Calculated band gap and density for crystals of space group I4/mmm that contain chlorine

The table lists 7 crystals of space group I4/mmm that contain chlorine with their band gap and density. We calculated these values with PBE, using Quantum ESPRESSO.

```
crystal        band gap (eV)  density (g/cm³)
Li3AuCl4                0.00             3.88
K3Fe2Cl7                0.00             2.55
Cs2InBiBr4Cl2           0.95             3.95
Cs2HgPdCl6              1.25             4.05
Na5Br4Cl                4.16             2.92
K5Br4Cl                 4.40             2.52
Li5Br4Cl                5.05             3.20
```

Moving one element down its group gives Li5Br4Cl 5.05 eV, Na5Br4Cl 4.16 eV, K5Br4Cl 4.40 eV. The band gap is not monotonic along this series. Knowing the band gap of a crystal here does not indicate its density in any clear way. For the 4 crystals that contain bromine, the band gap averages 3.64 eV. For the others, it averages 0.42 eV.